For each of the 13 crystals of space group C2/m that contain sulfur below, the density, volume per atom and formation energy were calculated with rev-vdW-DF2, using VASP.

<table>
<tr><th>crystal</th><th>density (g/cm³)</th><th>volume per atom (Å³)</th><th>formation energy (eV/atom)</th></tr>
<tr><td>Ca2Si2Te3S3</td><td>4.165</td><td>24.533</td><td>-0.827</td></tr>
<tr><td>GaInS2</td><td>4.268</td><td>24.185</td><td>-0.651</td></tr>
<tr><td>HfSeS</td><td>6.805</td><td>23.551</td><td>-1.535</td></tr>
<tr><td>TiSn2S6</td><td>4.028</td><td>21.879</td><td>-0.775</td></tr>
<tr><td>MoSn2S6</td><td>4.523</td><td>21.446</td><td>-0.510</td></tr>
<tr><td>PtSbS3</td><td>6.529</td><td>21.009</td><td>-0.289</td></tr>
<tr><td>MnSbS3</td><td>4.331</td><td>20.926</td><td>-0.437</td></tr>
<tr><td>CrPS4</td><td>2.941</td><td>19.875</td><td>-0.534</td></tr>
<tr><td>TaPt2S6</td><td>7.314</td><td>19.260</td><td>-0.627</td></tr>
<tr><td>VMnS3</td><td>3.551</td><td>18.899</td><td>-0.736</td></tr>
<tr><td>PtMoS4</td><td>6.268</td><td>18.514</td><td>-0.469</td></tr>
<tr><td>NiAsS3</td><td>4.179</td><td>18.264</td><td>-0.197</td></tr>
<tr><td>FeC2S2N2</td><td>2.531</td><td>16.120</td><td>0.142</td></tr>
</table>

The volume per atom and the formation energy tend to move in opposite directions across the table. The tendency does not hold for MoSn2S6 and VMnS3. Although MoSn2S6 has a higher formation energy (-0.510 eV/atom, against -0.736 eV/atom for VMnS3), its volume per atom of 21.446 Å³ is larger than the 18.899 Å³ of VMnS3. The volume per atom ranges from 16.120 Å³ for FeC2S2N2 to 24.533 Å³ for Ca2Si2Te3S3.